We calculated the density of states near the Fermi level and defect formation energy of 7 point defects in crystals that contain titanium with PBE+D3(BJ), using VASP. The values are collected below.

```
crystal    crystal structure                                      defect  DOS within 0.4 eV of the Fermi level (states/eV per atom)  defect formation energy (eV)
TiMoS4                 P-6m2  S vacancy (next to 3 Ti), cell of 23 atoms                                                      0.264                          1.79
TiSe2              CdI2 type            F interstitial, cell of 28 atoms                                                      0.316                         -0.91
TiNbSnS6                P3m1         Ti-on-Sn antisite, cell of 36 atoms                                                      0.323                         -2.35
ZrTiTeSe3                 Pm  Se vacancy (site 2 of 3), cell of 23 atoms                                                      0.407                          2.38
Zr3TiSe7S               P3m1  Zr vacancy (site 2 of 3), cell of 35 atoms                                                      0.438                          7.31
Ti3TaSe8               P-3m1  Ti vacancy (site 1 of 2), cell of 35 atoms                                                      0.498                          5.75
TiVI6                  P-31m            C interstitial, cell of 25 atoms                                                      0.555                          3.02
```

The highest density of states near the Fermi level in the table belongs to the C interstitial in TiVI6 (0.555 states/eV per atom), the lowest to the S vacancy in TiMoS4 (0.264 states/eV per atom). The defect formation energy mostly follows the density of states near the Fermi level. A crystal whose density of states near the Fermi level is higher usually also has a higher defect formation energy. Compare the Ti-on-Sn antisite in TiNbSnS6 and the S vacancy in TiMoS4: the density of states near the Fermi level of the Ti-on-Sn antisite in TiNbSnS6 is higher (0.323 states/eV per atom against 0.264 states/eV per atom), while its defect formation energy of -2.35 eV is lower than the 1.79 eV of the S vacancy in TiMoS4. Crystals that contain sulfur (3 of them) average 0.342 states/eV per atom in density of states near the Fermi level, compared with 0.444 states/eV per atom for the remaining entries.

The pure elements serve as the reservoir for added or removed atoms, and all defects are neutral.